# Elastic constant C11, formation energy and Young's modulus across crystals of space group P-3m1

Using WC as implemented in SIESTA 5.4.2, we obtain the elastic constant C11, formation energy and Young's modulus of 14 crystals of space group P-3m1, shown in the table.

| crystal | C11 (GPa) | formation energy (eV/atom) | Young's modulus (GPa) |
|---|---|---|---|
| Sr3ZrTi2O9 | 321.1 | −3.44 | 273 |
| Mg3SO2 | 221.0 | −2.20 | 192 |
| Mg3SeO2 | 165.0 | −2.02 | 129 |
| ScInCu2O4 | 191.5 | −1.85 | 97 |
| KTiS2 | 113.2 | −1.57 | 98 |
| CsLi3S2 | 16.7 | −1.07 | 11 |
| YIn2N3 | 324.7 | −0.71 | 246 |
| Cd2PbSe2S | 107.1 | −0.57 | 81 |
| Pb3Te2S | 87.5 | −0.47 | 72 |
| Sn3Te2S | 93.2 | −0.38 | 78 |
| CdPb2Te3 | 74.5 | −0.35 | 52 |
| HgPb2Te3 | 67.9 | −0.29 | 35 |
| CuPtSn2 | 138.4 | −0.27 | 95 |
| GeSn | 74.5 | 0.12 | 57 |

The data show a broad trend in which the Young's modulus is higher where the elastic constant C11 is higher. ScInCu2O4 departs from this trend: its elastic constant C11 is higher than that of Mg3SeO2 (191.5 GPa against 165.0 GPa), yet its Young's modulus is lower (97 GPa against 129 GPa). The Young's modulus ranges from 11 GPa for CsLi3S2 to 273 GPa for Sr3ZrTi2O9.